All 9 crystals that contain lutetium in the table were run through CP2K with PBE to obtain their mean nearest-neighbour distance, density and minimum direct gap.

```
crystal    structure  mean nearest-neighbour distance (Å)  density (g/cm³)  minimum direct gap (eV)
Lu3C2I         P-3m1                               2.5454              9.6                    0.418
LuGa3O6           Cm                               1.9072              6.2                    2.107
LuAlGa2O6         Cm                               1.8924              6.0                    2.784
LuVSe4      I4_1/amd                               2.3796              5.5                    0.414
LaLuV2O8       I-4m2                               1.8363              5.2                    2.893
LuScB2O6         R-3                               1.5532              5.1                    4.386
Cs2LaLuS4       C2/m                               2.9507              4.8                    2.340
LuScSi2O7         C2                               1.7363              4.8                    4.723
LuVS4       I4_1/amd                               2.2471              4.2                    0.687
```

- At the top of the range sits LuScSi2O7, with a minimum direct gap of 4.723 eV. LuVSe4 is at the bottom with 0.414 eV.
- Set side by side, mean nearest-neighbour distance and minimum direct gap mostly run against each other, a larger mean nearest-neighbour distance going with a smaller minimum direct gap.
- An exception is Cs2LaLuS4 against LuVSe4. Its mean nearest-neighbour distance is larger (2.9507 Å against 2.3796 Å), yet its minimum direct gap is larger (2.340 eV against 0.414 eV).

Calculations of this type leave open whether all these crystals can be made, and a number of them exist only on paper.